**Crystals that contain indium: minimum direct gaps**

The table lists the minimum direct gaps of 9 crystals that contain indium, calculated with PBE in VASP. Structural relaxation was carried out earlier with a separate method, LDA. Unlike the other columns, the mean atomic mass was not calculated but taken from the formula.

```
crystal      structure  minimum direct gap (eV)  mean atomic mass (u)
Cs2In2Br3F3        R3m                      2.9                  79.2
VInO4             Cmcm                      3.3                  38.3
GaInP2          Pmn2_1                      1.1                  61.6
AlIn2Sb3          P3m1                      0.4                 103.7
In2Si2O7          C2/m                      3.2                  36.2
In2O3             R-3c                      1.5                  55.5
InP           wurtzite                      0.9                  72.9
InCuTe2          I-42d                      0.3                 108.4
InCuTe2          P-4m2                      0.2                 108.4
```

Crystals with a higher mean atomic mass tend to have a smaller minimum direct gap. Cs2In2Br3F3 and GaInP2 run against this tendency. Cs2In2Br3F3 has the higher mean atomic mass of the two (79.2 u against 61.6 u), yet its minimum direct gap is larger (2.9 eV against 1.1 eV). Across the table, the minimum direct gap spans from 0.2 eV for InCuTe2 (P-4m2) up to 3.3 eV for VInO4.